Computed density and mean nearest-neighbour distance of selected crystals that contain silicon

Below are the density and mean nearest-neighbour distance of 8 crystals that contain silicon. The values are results of LDA calculations carried out with VASP 6.6.1. The column of mean atomic mass is derived from the formula of each crystal rather than calculated.

```
crystal              mean atomic mass (u)  density (g/cm³)  mean nearest-neighbour distance (Å)
ZrNb3Si4 (Pmm2)                     60.29              6.4                                2.595
Si5GePb2 (Cmm2)                     78.43              5.3                                2.454
Si2GeSn (Pmma)                      61.88              4.4                                2.438
PdPt3Si2Ge2 (Pm)                   111.64             12.1                                2.435
Pd3Ru2Si10 (I4/mmm)                 53.48              5.8                                2.426
CoNiSi4 (P4/nmm)                    38.33              5.1                                2.281
SiS2 (rutile)                       30.74              3.0                                2.229
Ti2Cr2SiC3 (P3m1)                   32.98              5.5                                2.088
```

A larger mean nearest-neighbour distance usually goes together with a higher mean atomic mass in this table. This does not hold for ZrNb3Si4 and PdPt3Si2Ge2: ZrNb3Si4 has the larger mean nearest-neighbour distance of the two, 2.595 Å compared with 2.435 Å, while its mean atomic mass of 60.29 u is lower than the 111.64 u of PdPt3Si2Ge2.